For 10 films that contain magnesium, the electron affinity, ionisation energy and minimum direct gap were calculated with HSE06 in VASP and collected in the table below. Relaxed structures were taken from prior PBEsol calculations.

| crystal | crystal structure | film | electron affinity (eV) | ionisation energy (eV) | minimum direct gap (eV) |
|---|---|---|---|---|---|
| LiMgAs(100) | P4/nmm | 11.8 Å | 3.571 | 3.807 | 0.627 |
| KMgBi(100) | – | 7 Å, K at the surface | 3.067 | 3.899 | 0.833 |
| MgSnN2(11-20) | R3m | 5.1 Å | 4.603 | 5.660 | 1.173 |
| MgZnPI(11-20) | P3m1 | 8.5 Å | 3.558 | 6.056 | 2.578 |
| Mg2SnS3(010) | Immm | 11.0 Å | 2.377 | 4.713 | 2.592 |
| Mg5TeS4(100) | I-4m2 | 8.3 Å | 2.918 | 5.667 | 2.751 |
| Mg5Zn3Hg2O10(001) | – | 11 Å, Hg at the surface | 3.180 | 3.982 | 2.785 |
| MgZn3O4(11-20) | P3m1 | 8.1 Å | 3.630 | 6.972 | 3.342 |
| Mg2TeSe(11-20) | – | 9 Å, Se at the surface | 3.134 | 6.657 | 3.524 |
| Mg5Se2S3(010) | Cm | 4.1 Å | 2.932 | 7.268 | 4.340 |

- Mg5Se2S3(010) came out with the largest minimum direct gap (4.340 eV), while LiMgAs(100) had the smallest (0.627 eV).
- In most pairs of crystals, the one with the higher ionisation energy also had the larger minimum direct gap.
- MgZnPI(11-20) and Mg5Zn3Hg2O10(001) did not fit this. The ionisation energy of MgZnPI(11-20) was higher (6.056 eV against 3.982 eV), but its minimum direct gap, 2.578 eV, was smaller than the 2.785 eV of Mg5Zn3Hg2O10(001).
- The ionisation energy was about the same for MgSnN2(11-20) (5.660 eV) and Mg5TeS4(100) (5.667 eV), while the minimum direct gap was not: 1.173 eV for MgSnN2(11-20), 2.751 eV for Mg5TeS4(100).
- Averaged over the 3 crystals that contain sulfur, the minimum direct gap was 3.228 eV. For the remaining crystals the mean was 2.123 eV.